## Band gaps: results for crystals of space group R3m

Calculations with PBEsol0 in VASP gave band gaps for 8 crystals of space group R3m, as tabulated below. All structures had been relaxed with PBE before these calculations. The mean atomic mass column is derived from the formula and was not calculated.

```
crystal    mean atomic mass (u)  band gap (eV)
AlFeAs2O6                    33            3.7
BaTiO3                       47            4.7
LaCuNCl                      63            4.0
LaCuPCl                      67            3.5
HgCdTe2                     142            1.0
LaCuAsCl                     78            3.4
NaLiICl                      48            4.9
LaCuSbCl                     90            2.9
```

The table shows a tendency for band gap to be smaller where mean atomic mass is higher. An exception: NaLiICl has a mean atomic mass of 48 u against 33 u for AlFeAs2O6, so the higher value, but a band gap of 4.9 eV against 3.7 eV, which is larger. Of all entries, NaLiICl shows the largest band gap and HgCdTe2 the smallest: 4.9 eV against 1.0 eV. Down the group, band gap falls at each step: LaCuNCl 4.0 eV, LaCuPCl 3.5 eV, LaCuAsCl 3.4 eV, LaCuSbCl 2.9 eV.